## Table of distance to the site's neighbours and change in volume per atom for point defects in crystals that contain germanium

The values below are distance to the site's neighbours and change in volume per atom of 20 point defects in crystals that contain germanium, computed with MACE-MPA-0 as implemented in MACE.

```
crystal   crystal structure                                            defect  mean distance to neighbours (Å)  change in volume (%)
Si5Ge6Sn                 Pm                         B-doped, cell of 24 atoms                           2.1770                 -3.16
GeTe                    R3m                                          6.25% Cr                           2.9520                 -1.53
Si7Ge                   R3m                         P-doped, cell of 32 atoms                           2.3710                 -0.86
SiGe               wurtzite                                            25% As                           2.4671                 -0.44
MnNiGe             P6_3/mmc  8.33% Al, −2% biaxial strain in the (0001) plane                           2.3263                 -0.39
Sc3GeN2            P6_3/mmc                         O-doped, cell of 36 atoms                           2.2793                 -0.25
Cu2GeSe3               Imm2                        Ga-doped, cell of 30 atoms                           2.4733                 -0.11
Ge                  diamond                                          3.12% As                           2.5157                  0.08
SiGe7                  P3m1                                          14.3% Ga                           2.4649                  0.13
SiGe3Sn2               P3m1                                          5.56% In                           2.6318                  0.29
Si3Ge13                P3m1                                          7.69% As                           2.4877                  0.34
SiGe4Sn3               P3m1                        Ga-doped, cell of 32 atoms                           2.5790                  0.57
Si11Ge                 P3m1                        Sb-doped, cell of 48 atoms                           2.5732                  0.79
Cu2GeS3                Imm2                        As-doped, cell of 30 atoms                           2.3690                  0.82
SiGe3                  P3m1                        Bi-doped, cell of 48 atoms                           2.6766                  1.28
GeN2                   Pa-3                         O-doped, cell of 24 atoms                           1.9512                  1.51
Si4GeC3               P-43m                                            25% Al                           2.1155                  1.75
Si13Ge3                  Cm                        In-doped, cell of 32 atoms                           2.5386                  2.23
WSiGe                    Cm                                            20% Sb                           2.7470                  2.98
GeSnO4                 Cmmm                        Sb-doped, cell of 24 atoms                           2.0282                  4.39
```

Of all entries, Sb-doped GeSnO4 has the largest change in volume per atom, 4.39 %, and B-doped Si5Ge6Sn the smallest, -3.16 %. The data give no sign of a clear connection between distance to the site's neighbours and change in volume per atom.